Table of densities of states near the Fermi level for crystals of two elements

The following 8 crystals of two elements were calculated with PBE+SOC in FLEUR, and the table gives their densities of states near the Fermi level. The crystal structures had been relaxed with PBE before these calculations. Mean atomic masses follow from the formula of each crystal and are not results of the calculations.

```
crystal,mean atomic mass (u),DOS within 0.2 eV of the Fermi level (states/eV per atom)
ZrSi (Cmcm),59.65,0.3
Cu5Pd (C2/m),70.69,0.3
Al3Ag (C2/m),47.20,0.3
Al2Pt (antifluorite),83.01,0.4
InP (rock salt),72.90,0.6
PtRu3 (Cu3Au type),124.57,1.1
ZrNb5 (P2/m),92.63,1.5
Pd3Pt (Cu3Au type),128.59,1.7
```

In general, the mean atomic mass is higher where the density of states near the Fermi level is higher. The relation is a tendency, not a rule. The tendency does not hold for InP compared with Al2Pt. With a higher density of states near the Fermi level (0.6 states/eV per atom, against 0.4 states/eV per atom for Al2Pt), InP has a lower mean atomic mass, 72.90 u against 83.01 u.